Here are 10 gold-doped crystals with their distance to the site's neighbours and change in volume per atom. None of these numbers were measured. They come from EAM calculations run in LAMMPS.

| crystal | crystal structure | defect | mean distance to neighbours (Å) | change in volume (%) |
|---|---|---|---|---|
| Pt | hcp | Au-doped, cell of 36 atoms | 2.800 | 0.299 |
| FePd3 | Cu3Au type | Au-doped, cell of 32 atoms | 2.718 | 0.411 |
| TaPd3 | I4/mmm | Au-doped, cell of 36 atoms | 2.834 | 0.384 |
| Fe6CoPt | P4/mmm | Au-doped, cell of 32 atoms | 2.501 | 1.228 |
| NiPd5 | P-3m1 | Au-doped, cell of 24 atoms | 2.757 | 0.672 |
| Ag | hcp | Au-doped, cell of 36 atoms | 2.883 | -0.139 |
| Al | I4/mmm | Au-doped, cell of 36 atoms | 2.862 | 0.209 |
| Cu3Pd | Cu3Au type | Au-doped, cell of 32 atoms | 2.626 | 0.469 |
| NiCu6Pt | P4/mmm | Au-doped, cell of 32 atoms | 2.586 | 1.319 |
| Cu4Pd | C2/m | Au-doped, cell of 30 atoms | 2.621 | 0.507 |

Au-doped NiCu6Pt has the largest change in volume per atom in the table, at 1.319 %. Au-doped Ag has the smallest, at -0.139 %. Sort the crystals by change in volume per atom, and the distance to the site's neighbours mostly falls as you go. Au-doped NiPd5 and Au-doped Cu3Pd go against the trend. The change in volume per atom is 0.672 % for Au-doped NiPd5 and 0.469 % for Au-doped Cu3Pd. But the distance to the site's neighbours is 2.757 Å for Au-doped NiPd5 and 2.626 Å for Au-doped Cu3Pd, so it is larger for Au-doped NiPd5. 3 crystals in the table contain platinum. Their mean change in volume per atom is 0.949 %. For the rest, it is 0.359 %.